## Results for crystals that contain iron: density of states near the Fermi level and density of states at the Fermi level

The table lists 12 crystals that contain iron with their density of states near the Fermi level and density of states at the Fermi level. All values were calculated with PBEsol in VASP.

```json
[
  {"crystal": "FePt3B4", "structure": "Pm", "DOS within 0.2 eV of the Fermi level (states/eV per atom)": 0.36, "DOS at the Fermi level (states/eV per atom)": 0.36},
  {"crystal": "FeCo3B4", "structure": "Pm", "DOS within 0.2 eV of the Fermi level (states/eV per atom)": 0.55, "DOS at the Fermi level (states/eV per atom)": 0.40},
  {"crystal": "FePd3B4", "structure": "Pm", "DOS within 0.2 eV of the Fermi level (states/eV per atom)": 0.39, "DOS at the Fermi level (states/eV per atom)": 0.40},
  {"crystal": "FeNi3B4", "structure": "Pm", "DOS within 0.2 eV of the Fermi level (states/eV per atom)": 0.42, "DOS at the Fermi level (states/eV per atom)": 0.43},
  {"crystal": "Ti2FeSe2S2", "structure": "C2/m", "DOS within 0.2 eV of the Fermi level (states/eV per atom)": 0.56, "DOS at the Fermi level (states/eV per atom)": 0.52},
  {"crystal": "ScFe2BiO6", "structure": "R3", "DOS within 0.2 eV of the Fermi level (states/eV per atom)": 0.51, "DOS at the Fermi level (states/eV per atom)": 0.58},
  {"crystal": "FeNi3", "structure": "Cu3Au type", "DOS within 0.2 eV of the Fermi level (states/eV per atom)": 0.75, "DOS at the Fermi level (states/eV per atom)": 0.76},
  {"crystal": "SrFeO2", "structure": "P4/mmm", "DOS within 0.2 eV of the Fermi level (states/eV per atom)": 0.46, "DOS at the Fermi level (states/eV per atom)": 0.83},
  {"crystal": "Mn2FeNi", "structure": "P4/mmm", "DOS within 0.2 eV of the Fermi level (states/eV per atom)": 0.99, "DOS at the Fermi level (states/eV per atom)": 0.99},
  {"crystal": "Fe2CoPt", "structure": "Pmmm", "DOS within 0.2 eV of the Fermi level (states/eV per atom)": 1.07, "DOS at the Fermi level (states/eV per atom)": 1.03},
  {"crystal": "FeCo2Ni3", "structure": "C2/m", "DOS within 0.2 eV of the Fermi level (states/eV per atom)": 1.09, "DOS at the Fermi level (states/eV per atom)": 1.08},
  {"crystal": "Fe3NiN", "structure": "Pm-3m", "DOS within 0.2 eV of the Fermi level (states/eV per atom)": 1.18, "DOS at the Fermi level (states/eV per atom)": 1.16}
]
```

Fe3NiN has the highest density of states at the Fermi level in the table, 1.16 states/eV per atom. FePt3B4 has the lowest, 0.36 states/eV per atom. The density of states at the Fermi level and the density of states near the Fermi level tend to rise together. A higher density of states at the Fermi level usually comes with a higher density of states near the Fermi level. SrFeO2 and Ti2FeSe2S2 go against this. SrFeO2 has a higher density of states at the Fermi level (0.83 states/eV per atom against 0.52 states/eV per atom), yet its density of states near the Fermi level is lower (0.46 states/eV per atom against 0.56 states/eV per atom). The 4 crystals that contain boron have a mean density of states at the Fermi level of 0.40 states/eV per atom. The others have a mean of 0.87 states/eV per atom. Only one element differs along FeNi3B4 0.43 states/eV per atom, FePd3B4 0.40 states/eV per atom, FePt3B4 0.36 states/eV per atom, each time one row further down the group. Each step lowers the density of states at the Fermi level.